So far I have finished 11 crystals of space group P4/mmm. The table shows their net spin moment per atom and degree of spin polarisation near the Fermi level, all calculated with PBE in FLEUR. Before these calculations, the structures had been relaxed with PBEsol.

| crystal | net moment per atom (μB) | degree of spin polarisation (%) |
|---|---|---|
| Ba2TaVO6 | 0.2 | 68 |
| FeCo7 | 1.7 | 65 |
| FeCo3 | 1.8 | 59 |
| FePd | 1.6 | 58 |
| AlGaNi6 | 0.1 | 29 |
| Mn2FeNi | 1.8 | 26 |
| Co5Si3Ge2 | 0.3 | 26 |
| TiAl4Ag2Mo | 0.2 | 19 |
| MnGa2Co | 0.6 | 16 |
| ZrCrN2 | 0.7 | 15 |
| Fe2NiRu | 1.3 | 11 |

I looked for a trend between net spin moment per atom and degree of spin polarisation near the Fermi level but found none that is clear in these data. Averaged over the 5 crystals that contain iron, the net spin moment per atom is 1.6 μB. For the rest it is 0.3 μB.